Computed effective hole mass and mean nearest-neighbour distance for crystals with the rock-salt structure

The following table gives the effective hole mass and mean nearest-neighbour distance of 10 crystals with the rock-salt structure, as calculated with rSCAN in GPAW.

| crystal | hole mass (mₑ) | mean nearest-neighbour distance (Å) |
|---|---|---|
| KH | 1.2 | 2.80 |
| RbH | 1.0 | 2.99 |
| BaTe | 0.4 | 3.54 |
| CsH | 0.7 | 3.18 |
| NaBr | 1.0 | 2.97 |
| CsF | 2.0 | 3.00 |
| RbI | 1.2 | 3.70 |
| LiCl | 1.2 | 2.56 |
| NaCl | 1.3 | 2.80 |
| AlN | 0.6 | 2.02 |

The effective hole mass was largest for CsF, at 2.0 mₑ, and smallest for BaTe, at 0.4 mₑ. No clear relation between the mean nearest-neighbour distance and the effective hole mass was evident in this table.

For the series KH 1.2 mₑ, RbH 1.0 mₑ, CsH 0.7 mₑ, which differed only in one element taken from successive periods of the same group, the effective hole mass decreased each time. Although the mean nearest-neighbour distance of RbH, 2.99 Å, was close to that of CsF, 3.00 Å, their effective hole mass differed markedly, at 1.0 mₑ and 2.0 mₑ.